**Crystals that contain molybdenum compared by formation energy and mean nearest-neighbour distance**

The table lists formation energy and mean nearest-neighbour distance for 8 crystals that contain molybdenum. All values were calculated with PET-OMat-S in UPET.

```
crystal	formation energy (eV/atom)	mean nearest-neighbour distance (Å)
TiMo3CN3 (P3m1)	-0.5565	2.1431
WMo3N4 (P3m1)	-0.4382	2.1653
ZrHfMo4N6 (R3)	-0.7885	2.2027
Ti2AlMoC2 (P6_3mc)	-0.6672	2.2207
HfMoC2 (P4/mmm)	-0.4251	2.2376
TiNbMo2 (Imm2)	-0.1065	2.7164
WMo (Cmmm)	-0.0018	2.7471
W2Mo (C2/m)	-0.0072	2.7502
```

For formation energy, WMo leads with -0.0018 eV/atom. ZrHfMo4N6 comes last with -0.7885 eV/atom. Sorting by mean nearest-neighbour distance roughly sorts by formation energy too. The crystals with a larger mean nearest-neighbour distance mostly show a higher formation energy. Compare ZrHfMo4N6 with TiMo3CN3. The mean nearest-neighbour distance of ZrHfMo4N6 is larger, at 2.2027 Å against 2.1431 Å. The formation energy of ZrHfMo4N6 is lower, at -0.7885 eV/atom against -0.5565 eV/atom. This breaks the trend. Ti2AlMoC2 and WMo3N4 form another exception. Ti2AlMoC2 has the larger mean nearest-neighbour distance, at 2.2207 Å against 2.1653 Å. Yet its formation energy is lower, at -0.6672 eV/atom against -0.4382 eV/atom. Mean formation energy: -0.1491 eV/atom for the 3 crystals that contain tungsten, -0.5088 eV/atom for all others.